The table lists the substitution energy, change in volume per atom and distance to the site's neighbours of 19 gallium-doped crystals, calculated with MACE-MPA-0 in MACE.

```
crystal     crystal structure                      defect  substitution energy (eV)  change in volume (%)  mean distance to neighbours (Å)
Ge2SnTeSe2               P3m1  Ga-doped, cell of 24 atoms                       0.1                 -1.62                             2.73
CdSnAs2                  R-3m  Ga-doped, cell of 28 atoms                       0.1                 -1.49                             2.68
CdAs2                  I4_122  Ga-doped, cell of 24 atoms                       0.2                 -1.35                             2.64
La3Sn4                   Cmcm  Ga-doped, cell of 28 atoms                       0.3                 -0.91                             3.26
MgBe3O4                 I-42m  Ga-doped, cell of 64 atoms                       1.8                 -0.48                             1.86
Pd2Pt                   P-3m1  Ga-doped, cell of 27 atoms                      -1.7                 -0.41                             2.77
AlMoB                    Cmcm  Ga-doped, cell of 30 atoms                       0.6                  0.09                             2.41
Al6As5P                    Cm  Ga-doped, cell of 36 atoms                       0.3                  0.10                             2.47
Nb3Ge                   Pm-3n  Ga-doped, cell of 32 atoms                       0.4                  0.21                             2.90
Al2Ni                  I4/mmm  Ga-doped, cell of 27 atoms                       0.2                  0.27                             2.64
Al3Ag                    Cmmm  Ga-doped, cell of 32 atoms                       0.0                  0.30                             2.89
ZrHf2TiSi8                 Pm  Ga-doped, cell of 24 atoms                       0.3                  0.41                             2.72
Si3Ge3N8                  P-6  Ga-doped, cell of 28 atoms                       0.4                  0.50                             1.89
CdZnS2                    R3m  Ga-doped, cell of 32 atoms                       0.7                  0.50                             2.38
Mn3Ge                P6_3/mmc  Ga-doped, cell of 24 atoms                       0.2                  0.70                             2.58
AlSi2O6                  C222  Ga-doped, cell of 36 atoms                       3.4                  0.81                             1.82
HfSiC2                    R3m  Ga-doped, cell of 28 atoms                       0.6                  1.48                             2.24
MoSiC                    I4mm  Ga-doped, cell of 27 atoms                      -0.8                  2.50                             2.49
ReTeS                   F-43m  Ga-doped, cell of 24 atoms                       1.0                  3.19                             2.42
```

The substitution energy ranges from -1.7 eV for Ga-doped Pd2Pt to 3.4 eV for Ga-doped AlSi2O6. The distance to the site's neighbours mostly runs against the substitution energy: crystals with a higher substitution energy generally show a smaller distance to the site's neighbours. Not every pair follows the tendency. Ga-doped Nb3Ge has the higher substitution energy (0.4 eV, compared with -0.8 eV for Ga-doped MoSiC), yet its distance to the site's neighbours is larger (2.90 Å, compared with 2.49 Å).

We consider neutral defects only, and the energies assume that atoms are exchanged with the pure elements.